# Worked example: maximum zone-centre phonon frequency without LO shift and density of crystals that contain zinc

Below you will find 13 crystals that contain zinc, together with their maximum zone-centre phonon frequency without LO shift and density. These numbers were calculated using LAMMPS 22 Jul 2025 and bond-order. Unlike the other columns, the mean atomic mass is simply worked out from the formula of each crystal.

```
crystal             max. phonon at Γ, no LO shift (cm⁻¹)  density (g/cm³)  mean atomic mass (u)
ZnCd2Te3 (I-4m2)                                  233.73             5.87                112.17
ZnTe (wurtzite)                                   241.73             5.85                 96.49
Zn2CdTe3 (C222_1)                                 238.58             5.88                104.33
ZnCd2Te3 (Imm2)                                   233.47             5.88                112.17
ZnCd3Te4 (P-43m)                                  219.91             5.87                114.13
ZnCd4Te5 (Imm2)                                   229.68             5.87                115.30
ZnCd2Te3 (Cmc2_1)                                 231.73             5.88                112.17
ZnTe (zinc blende)                                241.28             5.85                 96.49
Zn4CdTe5 (R3m)                                    236.21             5.88                101.19
ZnCdTe2 (P-4m2)                                   236.46             5.87                108.25
ZnCdTe2 (R3m)                                     225.89             5.86                108.25
ZnCd4Te5 (R3m)                                    220.77             5.86                115.30
ZnCdTe2 (P3m1)                                    225.39             5.85                108.25
```

- Of the crystals in the table, ZnTe (wurtzite) has the highest maximum zone-centre phonon frequency without LO shift, at 241.73 cm⁻¹, and ZnCd3Te4 has the lowest, at 219.91 cm⁻¹.
- Broadly speaking, where the mean atomic mass is higher, the maximum zone-centre phonon frequency without LO shift is lower.
- Not every pair follows this. The maximum zone-centre phonon frequency without LO shift of ZnCd2Te3 (I-4m2) (233.73 cm⁻¹) is higher than that of ZnCdTe2 (R3m) (225.89 cm⁻¹), even though ZnCd2Te3 (I-4m2) has a higher mean atomic mass, 112.17 u against 108.25 u.
- We see this again for ZnCd2Te3 (Imm2) and ZnCdTe2 (P3m1). Here ZnCd2Te3 (Imm2) has the higher mean atomic mass, 112.17 u compared with 108.25 u for ZnCdTe2 (P3m1). Even so, its maximum zone-centre phonon frequency without LO shift is higher, at 233.47 cm⁻¹ as opposed to 225.39 cm⁻¹.